### Table of change in volume per atom, distance to the site's neighbours and maximum gap near the Fermi level for antimony-doped crystals

Below are the change in volume per atom, distance to the site's neighbours and maximum gap near the Fermi level of 9 antimony-doped crystals. They were calculated with PBE+D3(BJ). The program was VASP.

| crystal | crystal structure | defect | change in volume (%) | mean distance to neighbours (Å) | max. gap near the Fermi level (eV) |
|---|---|---|---|---|---|
| PbI2 | CdI2 type | Sb-doped, −0.75% biaxial strain in the (0001) plane, cell of 27 atoms | -0.94 | 3.1258 | 1.9 |
| MoTeS | P6_3mc | Sb-doped, cell of 24 atoms | 3.56 | 2.8192 | 0.2 |
| ZrSe2 | CdI2 type | Sb-doped, cell of 27 atoms | 0.04 | 2.7885 | 0.2 |
| WMoTe2S2 | P3m1 | Sb-doped, cell of 24 atoms | -0.31 | 2.7778 | 0.3 |
| InS | R3m | Sb-doped, cell of 28 atoms | 2.17 | 2.7682 | 0.3 |
| Mo4Se7S | P3m1 | Sb-doped, cell of 36 atoms | 0.47 | 2.7544 | 0.5 |
| Al2SeS | P-6m2 | Sb-doped, cell of 32 atoms | 1.29 | 2.6818 | 0.4 |
| GaInTeSe | R3m | Sb-doped, cell of 28 atoms | -0.86 | 2.6316 | 0.2 |
| Se5S | C2 | Sb-doped, cell of 36 atoms | -0.74 | 2.6084 | 0.4 |

In this table, the distance to the site's neighbours and the change in volume per atom show no clear relation. 5 crystals in the table contain selenium. Their mean distance to the site's neighbours is 2.6929 Å. The mean for the other crystals is 2.8727 Å.